The unnamed code was used to compute the density of states near the Fermi level, formation energy and mean nearest-neighbour distance of 9 crystals of space group Fmmm with r2SCAN. The table collects the results.

```json
[
  {"crystal": "Ta2F", "DOS within 0.2 eV of the Fermi level (states/eV per atom)": 0.56, "formation energy (eV/atom)": -0.93, "mean nearest-neighbour distance (Å)": 2.0719},
  {"crystal": "ZrMoSi", "DOS within 0.2 eV of the Fermi level (states/eV per atom)": 0.67, "formation energy (eV/atom)": -0.53, "mean nearest-neighbour distance (Å)": 2.6181},
  {"crystal": "NbMoSi", "DOS within 0.2 eV of the Fermi level (states/eV per atom)": 0.80, "formation energy (eV/atom)": -0.46, "mean nearest-neighbour distance (Å)": 2.5695},
  {"crystal": "TaMoSi", "DOS within 0.2 eV of the Fermi level (states/eV per atom)": 0.75, "formation energy (eV/atom)": -0.44, "mean nearest-neighbour distance (Å)": 2.5608},
  {"crystal": "Rb2Bi3", "DOS within 0.2 eV of the Fermi level (states/eV per atom)": 0.14, "formation energy (eV/atom)": -0.39, "mean nearest-neighbour distance (Å)": 3.3546},
  {"crystal": "NbW2Si6", "DOS within 0.2 eV of the Fermi level (states/eV per atom)": 0.26, "formation energy (eV/atom)": -0.35, "mean nearest-neighbour distance (Å)": 2.6202},
  {"crystal": "VW2Si6", "DOS within 0.2 eV of the Fermi level (states/eV per atom)": 0.30, "formation energy (eV/atom)": -0.35, "mean nearest-neighbour distance (Å)": 2.5735},
  {"crystal": "TaW2Si6", "DOS within 0.2 eV of the Fermi level (states/eV per atom)": 0.24, "formation energy (eV/atom)": -0.33, "mean nearest-neighbour distance (Å)": 2.6194},
  {"crystal": "W3Mo2", "DOS within 0.2 eV of the Fermi level (states/eV per atom)": 0.48, "formation energy (eV/atom)": 0.00, "mean nearest-neighbour distance (Å)": 2.7309}
]
```

Sort the crystals by mean nearest-neighbour distance, and the density of states near the Fermi level mostly falls as you go. NbMoSi and Ta2F go against the trend. The mean nearest-neighbour distance is 2.5695 Å for NbMoSi and 2.0719 Å for Ta2F. But the density of states near the Fermi level is 0.80 states/eV per atom for NbMoSi and 0.56 states/eV per atom for Ta2F, so it is higher for NbMoSi. The 4 crystals that contain molybdenum have a mean density of states near the Fermi level of 0.68 states/eV per atom. The others average 0.30 states/eV per atom. The density of states near the Fermi level drops steadily in the series VW2Si6 0.30 states/eV per atom, NbW2Si6 0.26 states/eV per atom, TaW2Si6 0.24 states/eV per atom. Each step replaces one element with the next one down the same group. Similar mean nearest-neighbour distance does not mean similar density of states near the Fermi level. ZrMoSi and VW2Si6 show this, with a mean nearest-neighbour distance of 2.6181 Å and 2.5735 Å but a density of states near the Fermi level of 0.67 states/eV per atom and 0.30 states/eV per atom.